Mean nearest-neighbour distance, density and Fermi velocity calculated for crystals of space group P4/mmm

All values of mean nearest-neighbour distance, density and Fermi velocity in this table come from PBE calculations performed with the unnamed plane-wave code on 10 crystals of space group P4/mmm.

| crystal | mean nearest-neighbour distance (Å) | density (g/cm³) | mean Fermi velocity (×10⁵ m/s) |
|---|---|---|---|
| AlCo2W | 2.50 | 11.07 | 3.87 |
| NiCu | 2.51 | 8.95 | 2.70 |
| CoWSi2 | 2.55 | 9.74 | 4.51 |
| SrEuO2 | 2.56 | 6.67 | 1.12 |
| VCu2Ge | 2.57 | 7.95 | 3.15 |
| MnAl2Cu | 2.59 | 5.42 | 4.63 |
| ZnHgS2 | 2.66 | 7.10 | 6.30 |
| ScTaCo2 | 2.66 | 9.46 | 2.61 |
| AlIn | 3.12 | 5.30 | 14.56 |
| NaBi | 3.44 | 6.61 | 9.66 |

Across the table, the density ranges from 5.30 g/cm³ for AlIn to 11.07 g/cm³ for AlCo2W. There is a general tendency for the mean nearest-neighbour distance to be smaller where the density is higher. One deviation concerns ScTaCo2 and SrEuO2, where the density is higher for ScTaCo2 (9.46 g/cm³, compared with 6.67 g/cm³ for SrEuO2) but the mean nearest-neighbour distance of ScTaCo2 (2.66 Å) is larger than that of SrEuO2 (2.56 Å). For SrEuO2 and NaBi, the density is nearly identical (6.67 g/cm³ and 6.61 g/cm³), whereas the mean nearest-neighbour distance differs markedly (2.56 Å and 3.44 Å). On average, crystals that contain cobalt (3 of them) show a density of 10.09 g/cm³, and the others one of 6.86 g/cm³.